# Minimum direct gap and effective electron mass across crystals of space group I-4m2

This covers 11 crystals of space group I-4m2. For each one the table gives minimum direct gap and effective electron mass, calculated with PBEsol in the unnamed code.

```
crystal,minimum direct gap (eV),electron mass (mₑ)
LuScAs2O8,3.81,0.474
LaTaSiGeO8,3.23,0.615
AlGa2N3,2.38,0.209
MgZn4Te5,1.36,0.099
Al2In3P5,1.21,0.156
Mg2Zn2HgSe5,0.89,0.104
Al2CuAsS2,0.87,0.256
Cd5Se2S3,0.72,0.082
Cd5S4O,0.65,0.090
ZnCd4Te4Se,0.59,0.056
Cd5TeSe2S2,0.42,0.060
```

Of all these crystals, LuScAs2O8 has the largest minimum direct gap and Cd5TeSe2S2 the smallest. The values are 3.81 eV and 0.42 eV. If you sort by effective electron mass, the minimum direct gap mostly rises along with it. A larger effective electron mass tends to mean a larger minimum direct gap. It doesn't hold for every pair. Al2CuAsS2 has an effective electron mass of 0.256 mₑ and MgZn4Te5 one of 0.099 mₑ. Still, the minimum direct gap of Al2CuAsS2 (0.87 eV) is smaller than that of MgZn4Te5 (1.36 eV). The 3 crystals that contain oxygen have a mean minimum direct gap of 2.56 eV. The others average 1.05 eV. Keep in mind that some of these crystals exist only on paper. The calculations do not tell us whether all of them can be made.